## Calculated formation energy, maximum zone-centre phonon frequency without LO shift and volume per atom for a set of crystals of four elements

Gathered in the table are 11 crystals of four elements, together with their formation energy, maximum zone-centre phonon frequency without LO shift and volume per atom as calculated with MACE using MACE-MPA-0.

```
crystal       structure  formation energy (eV/atom)  max. phonon at Γ, no LO shift (cm⁻¹)  volume per atom (Å³)
SrTa2PbO6        P4/mmm                     -2.6348                                   557                 13.52
Ge3SnTeSe3       P4/mmm                     -0.1900                                   154                 25.09
HfZnCu2Se4        I-42m                     -0.6136                                   226                 23.67
ScAlGaN3           P3m1                     -1.0418                                   668                  9.94
YSc2AlO6         P4/mmm                     -2.5671                                   604                 13.20
KLiTi4O8          F-43m                     -2.8157                                   700                 12.11
K3TaNb2O9          Amm2                     -2.6721                                   846                 13.52
AlGaAg2O4         P-3m1                     -1.7275                                   656                 12.02
AlB4AsP4           Imm2                     -0.2720                                   510                 13.50
TlBiSeO            C2/m                     -0.6997                                   354                 24.75
La2Al4Ni3Ag3       Amm2                     -0.3959                                   335                 18.31
```

The largest volume per atom in the set belongs to Ge3SnTeSe3 (25.09 Å³), and the smallest to ScAlGaN3 (9.94 Å³). Taken together, the entries show the maximum zone-centre phonon frequency without LO shift falling as the volume per atom grows in most cases, so that a larger volume per atom mostly goes with a lower maximum zone-centre phonon frequency without LO shift.

One pair that goes against it is K3TaNb2O9 and AlGaAg2O4. Although K3TaNb2O9 has the larger volume per atom, 13.52 Å³ compared with 12.02 Å³, its maximum zone-centre phonon frequency without LO shift of 846 cm⁻¹ is higher than the 656 cm⁻¹ of AlGaAg2O4. K3TaNb2O9 and AlB4AsP4 have nearly the same volume per atom, 13.52 Å³ and 13.50 Å³, but clearly different maximum zone-centre phonon frequencies without LO shift, 846 cm⁻¹ and 510 cm⁻¹.